## Table of shear modulus, elastic constant C13, effective hole mass and density for crystals that contain arsenic

The following table reports calculated shear modulus, elastic constant C13, effective hole mass and density for 12 crystals that contain arsenic. The calculations were made with PBEsol, and VASP was used throughout.

```
crystal      structure  shear modulus (GPa)  C13 (GPa)  hole mass (mₑ)  density (g/cm³)
Al2BAs2P          P3m1                   51         47            0.24              3.6
Al2InAsP2        I-4m2                   39         58            0.24              3.7
Al2GaAs2P         P3m1                   43         39            0.20              3.8
Al4SbAs3         I-42m                   36         50            0.21              3.9
Al5Sb3As2        I-4m2                   32         45            0.18              4.1
AlGa2As2P        I-4m2                   45         54            0.17              4.4
GaAlAs2          I-42d                   41         52            0.16              4.5
Ga3In3AsP5        P3m1                   39         38            0.14              4.7
CaMg2BiAs         P3m1                   29         25            0.17              4.7
LiIn3As2Se2      P-4m2                   19         32            0.11              5.1
B4Sb2AsP         I-42m                  107         70            0.24              5.4
BiAsO4          I4_1/a                   47         98            1.02              7.6
```

At the upper end of the range in shear modulus stands B4Sb2AsP, with 107 GPa. At the lower end stands LiIn3As2Se2, with 19 GPa. Crystals with a higher shear modulus tend, on the whole, to have a higher elastic constant C13 as well. Compare Al2BAs2P and Al2InAsP2: the shear modulus is higher for Al2BAs2P (51 GPa against 39 GPa), whereas the elastic constant C13 of Al2BAs2P is lower (47 GPa against 58 GPa). This does not follow the tendency. The 6 crystals that contain phosphorus have a mean shear modulus of 54 GPa, while the remaining crystals have a mean of 34 GPa.